For 6 films with (010) faces that contain sulfur, the table gives the mean nearest-neighbour distance and work function as obtained from PBEsol calculations carried out with Quantum ESPRESSO.

| crystal | crystal structure | film | mean nearest-neighbour distance (Å) | work function (eV) |
|---|---|---|---|---|
| HfTiV2S4(010) | – | 12 Å, Hf at the surface | 2.355 | 3.6 |
| TiVS2(010) | Pmc2_1 | 11.6 Å | 2.320 | 3.0 |
| Cu2SnS3(010) | Cc | 11.4 Å | 2.276 | 5.0 |
| Ti2SO(010) | Imm2 | 12.2 Å | 2.099 | 3.6 |
| Hf2V2SO7(010) | – | 13 Å, S at the surface | 1.980 | 5.4 |
| Ir3Ru3S2O10(010) | – | 10 Å, S at the surface | 1.966 | 5.3 |

There is a general tendency in the table for the mean nearest-neighbour distance to be smaller when the work function is larger. HfTiV2S4(010) and TiVS2(010) show that the rule can fail. The work function is larger for HfTiV2S4(010) (3.6 eV) than for TiVS2(010) (3.0 eV), whereas the mean nearest-neighbour distance is larger for HfTiV2S4(010) (2.355 Å) than for TiVS2(010) (2.320 Å).